The table lists minimum optical phonon frequency, volume per atom and maximum zone-centre phonon frequency without LO shift for 11 crystals with the fluorite structure, all calculated with PBEsol in ABINIT.

| crystal | min. optical phonon at Γ (cm⁻¹) | volume per atom (Å³) | max. phonon at Γ, no LO shift (cm⁻¹) |
|---|---|---|---|
| ZnIn2 | 103.23 | 22.950 | 138.56 |
| PdSn2 | 130.51 | 22.358 | 142.86 |
| RhSn2 | 143.30 | 21.119 | 163.30 |
| BaF2 | 187.67 | 19.607 | 262.11 |
| ZrO2 | 245.77 | 10.809 | 567.40 |
| HfO2 | 247.87 | 10.556 | 587.08 |
| CaF2 | 248.64 | 13.267 | 319.75 |
| MgF2 | 257.18 | 10.063 | 392.58 |
| CeO2 | 283.31 | 13.339 | 432.63 |
| CoSi2 | 341.52 | 12.488 | 344.03 |
| NbH2 | 1119.54 | 7.686 | 1300.47 |

Where the volume per atom was larger, the maximum zone-centre phonon frequency without LO shift was mostly lower. Against this tendency, ZrO2 had a larger volume per atom than MgF2 (10.809 Å³ and 10.063 Å³) but a higher maximum zone-centre phonon frequency without LO shift (567.40 cm⁻¹ and 392.58 cm⁻¹). In volume per atom, the table spanned 7.686 Å³ (NbH2) to 22.950 Å³ (ZnIn2).